### Calculated minimum optical phonon frequency and volume per atom of crystals that contain nickel

The table lists the minimum optical phonon frequency and volume per atom of 12 crystals that contain nickel, calculated with PBEsol in Quantum ESPRESSO.

| crystal | min. optical phonon at Γ (cm⁻¹) | volume per atom (Å³) |
|---|---|---|
| K2NiF6 (Fm-3m) | 67 | 14.6 |
| NiRu2 (P6_3/mmc) | 72 | 12.5 |
| Al5Ni (P4/mmm) | 76 | 14.7 |
| Ni3Pd (Cmmm) | 113 | 11.6 |
| Al4Ni3Cu (Cmmm) | 132 | 12.0 |
| Ni3Au (Cu3Au type) | 143 | 12.0 |
| NiPdSi2 (P4mm) | 153 | 12.7 |
| Ta2Ni (antifluorite) | 160 | 16.9 |
| ZrNi2Si2 (I4/mmm) | 171 | 13.4 |
| Fe2CoNi (P4/mmm) | 203 | 11.0 |
| NiMoSi (half-Heusler) | 244 | 14.2 |
| Al2Ni (antifluorite) | 279 | 14.9 |

Of all entries, the largest volume per atom belongs to Ta2Ni (16.9 Å³) and the smallest volume per atom to Fe2CoNi (11.0 Å³). Across the table, the minimum optical phonon frequency and the volume per atom vary without a recognizable connection.